For 8 crystals of space group Pmma, the table gives the formation energy, volume per atom and maximum atomic spin moment as obtained from PBE calculations carried out with VASP 6.6.1.

```
crystal      formation energy (eV/atom)  volume per atom (Å³)  max. spin moment of an atom (μB)
NiPd2Sb                          -0.256                 15.51                               0.0
Ca2Co2NiGe2                      -0.367                 18.15                               0.2
Co7Hg5C3                          0.437                 13.20                               0.9
Mn2ZnSi2                         -0.201                 13.02                               1.6
Mn2CuSi2                         -0.240                 12.74                               1.7
Fe2CuSn2                          0.046                 16.41                               2.1
Ti2MnCo3                         -0.299                 12.79                               3.2
Mn5CoRh6C3                        0.157                 12.28                               3.8
```

The largest maximum atomic spin moment in the table belongs to Mn5CoRh6C3 (3.8 μB), the smallest to NiPd2Sb (0.0 μB). On the whole, the volume per atom is smaller where the maximum atomic spin moment is larger. Fe2CuSn2 and Co7Hg5C3 show that the rule can fail. The maximum atomic spin moment is larger for Fe2CuSn2 (2.1 μB) than for Co7Hg5C3 (0.9 μB), whereas the volume per atom is larger for Fe2CuSn2 (16.41 Å³) than for Co7Hg5C3 (13.20 Å³). Averaged over the 4 crystals that contain manganese, the maximum atomic spin moment is 2.6 μB. For the remaining crystals the mean is 0.8 μB.